## Calculated densities of crystals of space group Pbcn

For 11 crystals of space group Pbcn we calculated the densities with r2SCAN in VASP, and the results are in the table below. The mean atomic mass in the table comes straight from the formula, not from the calculations.

| crystal | density (g/cm³) | mean atomic mass (u) |
|---|---|---|
| MgH2 | 1.5 | 9 |
| CaCl2 | 2.2 | 37 |
| TiS2 | 3.2 | 37 |
| Al2O3 | 4.1 | 20 |
| VO2 | 4.7 | 28 |
| ZnF2 | 5.0 | 34 |
| ZrO2 | 5.5 | 41 |
| La2O3 | 6.3 | 65 |
| WO2 | 10.9 | 72 |
| W2B | 16.0 | 126 |
| W2C | 17.0 | 127 |

The density ranges from 1.5 g/cm³ for MgH2 up to 17.0 g/cm³ for W2C. There is a rough trend that the density is higher where the mean atomic mass is higher. CaCl2 and VO2 do not follow this. The mean atomic mass of CaCl2 is higher (37 u versus 28 u), but its density of 2.2 g/cm³ is lower than the 4.7 g/cm³ of VO2. Although the atoms in CaCl2 are heavier than those in VO2, CaCl2 is less dense because each atom takes up more space: 27.79 Å³ compared with 9.72 Å³. Looking at the 3 crystals that contain tungsten, their density averages 14.6 g/cm³. The other crystals average 4.1 g/cm³.